**A table of static permittivity, band gap, refractive index and mean nearest-neighbour distance for crystals that contain selenium**

For 10 crystals that contain selenium, the static permittivity, band gap, refractive index and mean nearest-neighbour distance were calculated with r2SCAN. The calculations were done in the unnamed code. The table shows the results.

```
crystal            static relative permittivity  band gap (eV)  long-wavelength refractive index  mean nearest-neighbour distance (Å)
Na2SeO4 (Fddd)                                6           4.38                             1.546                                1.841
Ca2MgSe3 (Cc)                                 6           3.50                             1.965                                2.667
TaCu3Se2S2 (Cmm2)                             6           1.88                             2.494                                2.351
Mg2TeSe (I-42d)                               7           3.01                             2.160                                2.640
Be4Se3S (P-43m)                               7           3.05                             2.329                                2.174
CaSe (P6_3/mmc)                               8           2.89                             2.015                                2.890
Li2Ga2Se3S (C2)                               8           2.89                             2.270                                2.374
Ge2SeS3 (C2)                                  8           2.59                             2.367                                2.252
Zn2AlAgSe3S (Cm)                              9           1.84                             2.471                                2.369
Sn2Se3S (C2)                                 10           1.82                             2.436                                2.483
```

In this table, the mean nearest-neighbour distance and the static permittivity are not clearly related. TaCu3Se2S2 and Zn2AlAgSe3S have nearly the same mean nearest-neighbour distance, 2.351 Å and 2.369 Å. Their static permittivity, however, is clearly different: 6 against 9.